Calculated maximum atomic spin moment, density of states near the Fermi level and work function of films that contain nickel

For 13 films that contain nickel I computed the maximum atomic spin moment, density of states near the Fermi level and work function with PBEsol. The calculations were carried out in SIESTA, and the table summarizes the results. The structures used here had been relaxed with PBE in advance.

| crystal | crystal structure | film | max. spin moment of an atom (μB) | DOS within 0.2 eV of the Fermi level (states/eV per atom) | work function (eV) |
|---|---|---|---|---|---|
| MnInNi2(110) | Heusler | 4.3 Å | 3.95 | 0.7 | 4.28 |
| Al6Co5Ni5Cu4(110) | – | 10 Å, Cu at the surface | 1.20 | 0.8 | 4.66 |
| BaCoNiAs2(100) | I-4m2 | 4.0 Å | 0.81 | 0.8 | 4.22 |
| MnFeNi2(110) | P4/mmm | 5.6 Å | 4.00 | 0.8 | 4.15 |
| CoNi2Cu3(110) | Pmmm | 8.2 Å | 1.81 | 0.9 | 5.00 |
| Fe2Co2NiPt(110) | P4/mmm | 6.1 Å | 3.02 | 1.0 | 4.89 |
| Fe3Ni2(100) | C2/m | 17.4 Å | 2.76 | 1.0 | 4.42 |
| FeNi(110) | P4/mmm | 7.1 Å | 2.98 | 1.1 | 4.38 |
| CoNiCu(010) | Imm2 | 7.2 Å | 1.86 | 1.3 | 4.50 |
| Ni3CuPt2(110) | – | 12 Å, Cu at the surface | 0.75 | 1.5 | 4.60 |
| VNi2(010) | Immm | 3.6 Å | 1.37 | 1.5 | 4.24 |
| Fe2NiRu(110) | P4/mmm | 6.3 Å | 3.11 | 1.5 | 4.71 |
| CoNiRu(11-20) | P3m1 | 3.9 Å | 1.83 | 1.7 | 4.18 |

- The densities of states near the Fermi level and maximum atomic spin moments in the table do not vary together in any evident manner.
- I find a clear difference in density of states near the Fermi level between CoNi2Cu3(110) and CoNiRu(11-20), 0.9 states/eV per atom against 1.7 states/eV per atom, even though their maximum atomic spin moments are close at 1.81 μB and 1.83 μB.
- Of the crystals in the table, 5 contain iron. Their maximum atomic spin moment averages 3.17 μB, against 1.70 μB for all others.